# Table of volume per atom and density for crystals that contain titanium

We calculated the volume per atom and density of 8 crystals that contain titanium with PBE+U in SIESTA. The table reports the results.

| crystal | structure | volume per atom (Å³) | density (g/cm³) |
|---|---|---|---|
| ZrTi3S8 | Cmmm | 21.2 | 3.2 |
| HfTiSiSnO8 | I-4m2 | 11.8 | 5.9 |
| TiO2 | Pnma | 17.8 | 2.5 |
| Sr2HfTiO6 | I4/m | 13.2 | 6.3 |
| TiSn3O8 | P3m1 | 29.3 | 2.5 |
| Sr3Ti2SnO9 | P4/mmm | 13.0 | 5.3 |
| Sr2ZrTiO6 | P4/mmm | 13.5 | 5.0 |
| Sr2HfTiO6 | P4/mmm | 13.4 | 6.2 |

The density and the volume per atom broadly run in opposite directions. Sr2HfTiO6 (I4/m) and HfTiSiSnO8 form an exception. The density of Sr2HfTiO6 (I4/m) (6.3 g/cm³) is higher than that of HfTiSiSnO8 (5.9 g/cm³). Even so, the volume per atom of Sr2HfTiO6 (I4/m) (13.2 Å³) is larger than that of HfTiSiSnO8 (11.8 Å³). The atoms in Sr2HfTiO6 (I4/m) occupy more room than those in HfTiSiSnO8. They are also heavier, with a mean mass of 49.76 u against 41.76 u. The mass difference is the larger effect, and it makes Sr2HfTiO6 (I4/m) the denser crystal. A further exception appears when Sr2HfTiO6 (P4/mmm) is compared with Sr3Ti2SnO9. Here Sr2HfTiO6 (P4/mmm) shows the higher density (6.2 g/cm³ against 5.3 g/cm³). Yet its volume per atom of 13.4 Å³ is larger than the 13.0 Å³ found for Sr3Ti2SnO9. Density is mean atomic mass over volume per atom. In Sr2HfTiO6 (P4/mmm) the volume per atom is larger than in Sr3Ti2SnO9. The mean atomic mass of Sr2HfTiO6 (P4/mmm), at 49.76 u, exceeds that of Sr3Ti2SnO9, at 41.42 u, by a greater factor. Hence Sr2HfTiO6 (P4/mmm) is the denser of the two. At 29.3 Å³, the volume per atom of TiSn3O8 is the largest in the table. At the other end stands HfTiSiSnO8, with 11.8 Å³. Of the crystals in the table, 4 contain strontium. Their volume per atom averages 13.3 Å³, against 20.0 Å³ for the others.